## Young's modulus and c-axis Drude plasma energy of crystals that contain aluminium: calculated values

Calculations with r2SCAN in the unnamed code provided the Young's modulus and c-axis Drude plasma energy of the 11 crystals that contain aluminium collected in the following table.

```
crystal,Young's modulus (GPa),c-axis Drude plasma energy (eV)
AlRu2Si (P4/mmm),344,6.388
AlNiRh (P3m1),230,3.652
Al2RhIr (P3m1),186,3.591
AlNiCu (P3m1),159,7.018
AlGaAu (R-3m),90,8.001
Al3CoNiPt (P4mm),216,5.211
TiAlRu (I4mm),236,2.213
AlCuAg (P3m1),103,8.231
AlCuIrRu (P4mm),273,3.111
AlCuPt2 (I-4m2),118,7.493
TiAl2Rh (P3m1),159,3.201
```

As a rule, though with some deviations, the crystals whose c-axis Drude plasma energy is higher are those whose Young's modulus is lower. One deviation concerns AlRu2Si and TiAl2Rh. The c-axis Drude plasma energy is higher for AlRu2Si, at 6.388 eV against 3.201 eV, but the Young's modulus of AlRu2Si, 344 GPa, is higher than that of TiAl2Rh, 159 GPa. A comparison of averages gives a mean c-axis Drude plasma energy of 3.481 eV for the 3 crystals that contain rhodium, against 5.958 eV for all other entries.